Table of formation energy and volume per atom for crystals that contain titanium

For 7 crystals that contain titanium, the table gives the formation energy and volume per atom as calculated with SevenNet-0. The calculations were run in SevenNet. Unlike the other columns, the mean atomic mass needs no calculation, since it is fixed by the formula alone.

| crystal | formation energy (eV/atom) | mean atomic mass (u) | volume per atom (Å³) |
|---|---|---|---|
| ZrTiSiGe (Pm) | -0.78 | 60 | 17.001 |
| Ba2ZrTiO6 (Fm-3m) | -3.20 | 51 | 14.190 |
| Ti3CrCu2S8 (R-3m) | -1.05 | 41 | 17.836 |
| TiNiSi2 (Pmn2_1) | -0.59 | 41 | 13.024 |
| TiRu3O8 (Immm) | -1.49 | 40 | 10.840 |
| ZrTi3O8 (C222) | -3.14 | 30 | 12.545 |
| ZrTi3O8 (P2/m) | -3.10 | 30 | 11.339 |

The two ends of the volume per atom column are Ti3CrCu2S8, whose value of 17.836 Å³ is the largest, and TiRu3O8, whose value of 10.840 Å³ is the smallest. In this table, a larger volume per atom mostly goes along with a higher mean atomic mass.

This does not hold for Ti3CrCu2S8 and Ba2ZrTiO6. Although Ti3CrCu2S8 has the larger volume per atom of the two (17.836 Å³ against 14.190 Å³), its mean atomic mass is lower, at 41 u against 51 u. The 4 crystals that contain oxygen have a mean volume per atom of 12.229 Å³, against 15.954 Å³ for the rest.